### Table of substitution energy, distance to the site's neighbours and change in volume per atom for silver-doped crystals

Each row gives the calculated substitution energy, distance to the site's neighbours and change in volume per atom for one of 7 silver-doped crystals. The calculations used MACE-MPA-0, run in MACE 0.3.16.

| crystal | crystal structure | defect | substitution energy (eV) | mean distance to neighbours (Å) | change in volume (%) |
|---|---|---|---|---|---|
| In2AuSn2 | C222 | Ag-doped, cell of 30 atoms | 0.55 | 2.93 | 0.1 |
| Li | hcp | Ag-doped, cell of 72 atoms | -0.63 | 2.94 | -0.9 |
| NaAu2 | cubic Laves | Ag-doped, cell of 24 atoms | 0.29 | 2.82 | 0.1 |
| ZnTe | wurtzite | Ag-doped, cell of 36 atoms | 1.03 | 2.78 | 1.1 |
| Mg2Zn3Te5 | R3m | Ag-doped, cell of 30 atoms | 0.86 | 2.82 | 1.8 |
| FeCoNiPt | Pmmm | Ag-doped, cell of 32 atoms | 0.89 | 2.70 | 1.5 |
| MoN | P6_3/mmc | Ag-doped, cell of 32 atoms | 4.18 | 2.29 | 1.7 |

The distance to the site's neighbours and the substitution energy broadly move in opposite directions across the table. The trend does not hold for Ag-doped In2AuSn2 against Ag-doped NaAu2. Although Ag-doped In2AuSn2 has a larger distance to the site's neighbours, 2.93 Å compared with 2.82 Å, its substitution energy of 0.55 eV is higher than the 0.29 eV of Ag-doped NaAu2. The substitution energy ranges from -0.63 eV for Ag-doped Li to 4.18 eV for Ag-doped MoN.